Table of density of states near the Fermi level, change in volume per atom and substitution energy for point defects in crystals that contain palladium

This table holds 10 point defects in crystals that contain palladium. Its columns give the density of states near the Fermi level, change in volume per atom and substitution energy. All values came from r2SCAN calculations in VASP 6.6.1.

| crystal | crystal structure | defect | DOS within 0.4 eV of the Fermi level (states/eV per atom) | change in volume (%) | substitution energy (eV) |
|---|---|---|---|---|---|
| PdTeSe | P3m1 | I-doped, cell of 27 atoms | 0.421 | 3.7 | 0.38 |
| NiPdSi | P-62m | Sb-doped, cell of 27 atoms | 0.226 | 3.3 | 1.90 |
| PdAs2 | Pa-3 | Sn-doped, cell of 24 atoms | 0.280 | 1.8 | 0.59 |
| HfPd2 | I4/mmm | Au-doped, cell of 27 atoms | 0.466 | 0.5 | −0.06 |
| AlPd | CsCl type | Ge-doped, cell of 32 atoms | 0.324 | 0.4 | 1.69 |
| Al3Pd2 | P-3m1 | Zn-doped, cell of 30 atoms | 0.236 | 0.0 | 0.67 |
| Pd | fcc | Ti-doped, cell of 27 atoms | 1.413 | −0.1 | −3.53 |
| LaPd2Sb2 | P4/nmm | Y-doped, cell of 30 atoms | 0.382 | −0.6 | 0.99 |
| SrPd2As2 | I4/mmm | Y-doped, cell of 25 atoms | 0.382 | −1.4 | −0.06 |
| SrPd2Ge2 | I4/mmm | Y-doped, cell of 25 atoms | 0.517 | −2.0 | −0.33 |

The substitution energy ranged from −3.53 eV for Ti-doped Pd to 1.90 eV for Sb-doped NiPdSi. We saw a tendency in the table. Where the substitution energy was higher, the density of states near the Fermi level was mostly lower. An exception appeared with Ge-doped AlPd. Its substitution energy of 1.69 eV exceeded the 0.67 eV of Zn-doped Al3Pd2. Its density of states near the Fermi level of 0.324 states/eV per atom was nonetheless higher than that of Zn-doped Al3Pd2, which was 0.236 states/eV per atom. Neutral defects were used. Each energy counted atoms as exchanged with the pure elements.